# Computed extinction coefficient at 193 nm, refractive index at 589 nm and onset of strong absorption for crystals that contain tin

For 7 crystals that contain tin, the extinction coefficient at 193 nm, refractive index at 589 nm and onset of strong absorption were calculated with r2SCAN (shifted to the PBE0 gap), using VASP 6.6.1. The results are given in the following table. Unlike the other columns, the mean atomic mass was derived from the formula of each crystal rather than calculated.

```json
[
  {"crystal": "Mg2Ag4GeSnSe8 (C2)", "extinction coefficient at 193 nm": 1.36, "refractive index at 589 nm": 2.70, "onset of absorption above 10 per μm (eV)": 3.00, "mean atomic mass (u)": 81.45},
  {"crystal": "MgAg2SnSe4 (I-4)", "extinction coefficient at 193 nm": 1.34, "refractive index at 589 nm": 2.77, "onset of absorption above 10 per μm (eV)": 2.95, "mean atomic mass (u)": 84.33},
  {"crystal": "MgSn2SeS2 (I4/mmm)", "extinction coefficient at 193 nm": 1.94, "refractive index at 589 nm": 4.14, "onset of absorption above 10 per μm (eV)": 2.17, "mean atomic mass (u)": 67.47},
  {"crystal": "Ca12Si3SnO4 (Im-3m)", "extinction coefficient at 193 nm": 1.87, "refractive index at 589 nm": 3.15, "onset of absorption above 10 per μm (eV)": 1.20, "mean atomic mass (u)": 37.39},
  {"crystal": "Ca6SiSnO2 (P4/mmm)", "extinction coefficient at 193 nm": 1.82, "refractive index at 589 nm": 3.12, "onset of absorption above 10 per μm (eV)": 1.17, "mean atomic mass (u)": 41.93},
  {"crystal": "Ca12SiSn3O4 (Im-3m)", "extinction coefficient at 193 nm": 1.79, "refractive index at 589 nm": 3.11, "onset of absorption above 10 per μm (eV)": 1.15, "mean atomic mass (u)": 46.46},
  {"crystal": "Ca3SnO (Pm-3m)", "extinction coefficient at 193 nm": 1.80, "refractive index at 589 nm": 3.14, "onset of absorption above 10 per μm (eV)": 1.13, "mean atomic mass (u)": 50.99}
]
```

- The refractive index at 589 nm ranged from 2.70 for Mg2Ag4GeSnSe8 to 4.14 for MgSn2SeS2.
- The refractive index at 589 nm and the extinction coefficient at 193 nm tended to rise together: where the refractive index at 589 nm was higher, the extinction coefficient at 193 nm was usually higher as well.
- This did not hold for MgAg2SnSe4 and Mg2Ag4GeSnSe8. The refractive index at 589 nm of MgAg2SnSe4, 2.77, exceeded that of Mg2Ag4GeSnSe8, 2.70, but the extinction coefficient at 193 nm of MgAg2SnSe4 was lower, at 1.34 against 1.36.